We calculate minimum direct gaps for 6 crystals that contain lithium with PBE, using SIESTA, and list them below. The crystal structures come from an earlier relaxation with LDA. The atomic mass column needs no calculation. Each value derives from the formula.

| crystal | structure | mean atomic mass (u) | minimum direct gap (eV) |
|---|---|---|---|
| NaLi3S2 | Fd-3m | 18.0 | 3.35 |
| Li3Sb | P6_3/mmc | 35.6 | 1.90 |
| NaLiTaVO6 | R3 | 35.8 | 2.27 |
| LiLaSn2O6 | Pmm2 | 47.9 | 2.09 |
| LiAgS | Cmcm | 49.0 | 2.08 |
| Cs2LiLuCl6 | R-3m | 66.0 | 5.18 |

At the top in minimum direct gap stands Cs2LiLuCl6 with 5.18 eV, at the bottom Li3Sb with 1.90 eV. In this set, minimum direct gaps do not follow mean atomic masses in any clear way.

Not every crystal here is known to be makeable. Calculations of this kind cannot settle that, and some of the structures exist only on paper.